We calculated the effective electron mass and band gap of 7 crystals that contain lead with r2SCAN, using GPAW. The table collects the results. The mean atomic mass is not a calculated result. It follows from the formula.

```
crystal	electron mass (mₑ)	band gap (eV)	mean atomic mass (u)
Si4GePbN8 (Pm)	0.6	2.04	36.02
CaSn2PbO6 (Pmm2)	0.3	2.20	58.07
ZrTiPb2O6 (Amm2)	1.0	3.11	64.95
PbH2 (P4_12_12)	0.4	1.68	69.74
Ba4Hf5PbO15 (P4/mmm)	1.0	3.96	75.56
Pb2SbBr (P3m1)	0.4	0.53	154.02
Hg2PbTe2Se (Cm)	0.2	0.74	157.09
```

Crystals with a larger effective electron mass mostly have a larger band gap too. Compare PbH2 and CaSn2PbO6. The effective electron mass of PbH2 is larger, 0.4 mₑ against 0.3 mₑ, but its band gap is smaller: 1.68 eV against 2.20 eV. Split the table: 3 crystals contain oxygen. Their mean band gap is 3.09 eV, against 1.25 eV for the rest. The band gap ranges from 0.53 eV for Pb2SbBr up to 3.96 eV for Ba4Hf5PbO15.

Whether all of these crystals can be made is not something these calculations show. Some are known only on paper.